The table holds calculated densities of states near the Fermi level. It covers 15 crystals that contain tellurium. The calculations used LDA (VWN) in FLEUR MaX-R8.1. The crystal structures were relaxed beforehand with a different method, r2SCAN+rVV10. Mean atomic mass comes from the chemical formula alone, not from the calculations.

| crystal | structure | mean atomic mass (u) | DOS within 0.2 eV of the Fermi level (states/eV per atom) |
|---|---|---|---|
| AlPbTe3 | P-31m | 123.4 | 0.637 |
| PtTe2 | CdI2 type | 150.1 | 0.431 |
| Pt2TeSe2S | P3m1 | 118.0 | 0.304 |
| Sn3Te4 | R-3m | 123.8 | 0.245 |
| PtTeO | P3m1 | 112.9 | 0.103 |
| TaReTeS3 | P3m1 | 98.5 | 0.744 |
| GaGe2BiTe5 | P3m1 | 118.0 | 0.385 |
| Hf2TeSe2S | P3m1 | 112.4 | 0.211 |
| IrTeO | P3m1 | 111.9 | 1.077 |
| HfTeO | P3m1 | 107.4 | 0.296 |
| TaWTeS3 | P3m1 | 98.1 | 0.449 |
| GeTe | P3m1 | 100.1 | 0.152 |
| PtMoTe4 | P-6m2 | 133.6 | 0.472 |
| Cd3Te2Se | P-3m1 | 111.9 | 0.432 |
| TiNbTeSe3 | P3m1 | 84.2 | 0.801 |

There is no clear link between the mean atomic mass and the density of states near the Fermi level in these data.